Calculated density of states near the Fermi level and change in volume per atom for point defects in crystals that contain niobium

We calculated density of states near the Fermi level and change in volume per atom for 7 point defects in crystals that contain niobium with PBEsol, using the unnamed code. The table gives the results.

```
crystal     crystal structure                      defect  DOS within 0.4 eV of the Fermi level (states/eV per atom)  change in volume (%)
Nb                        bcc                    12.5% Ba                                                      1.217                   6.1
Nb3Ir                   Pm-3n                    12.5% Pt                                                      0.793                   0.2
HfTi2NbN4                C2/m                    16.7% Zr                                                      0.388                   0.1
Nb2AlC               P6_3/mmc  Sn-doped, cell of 32 atoms                                                      0.364                   1.0
TiTa2Nb2N5               C2/m                       20% O                                                      0.354                   0.9
BaNb4O6                P4/mmm  Ta-doped, cell of 33 atoms                                                      0.266                  -0.1
NbGa3                  I4/mmm                    11.1% Mo                                                      0.231                  -0.5
```

The density of states near the Fermi level is highest for Nb with 12.5% Ba, at 1.217 states/eV per atom, and lowest for NbGa3 with 11.1% Mo, at 0.231 states/eV per atom. The change in volume per atom and the density of states near the Fermi level largely follow each other: a larger change in volume per atom usually comes with a higher density of states near the Fermi level. One exception is Sn-doped Nb2AlC compared with Nb3Ir with 12.5% Pt: its change in volume per atom is larger (1.0 % against 0.2 %), but its density of states near the Fermi level is lower (0.364 states/eV per atom against 0.793 states/eV per atom).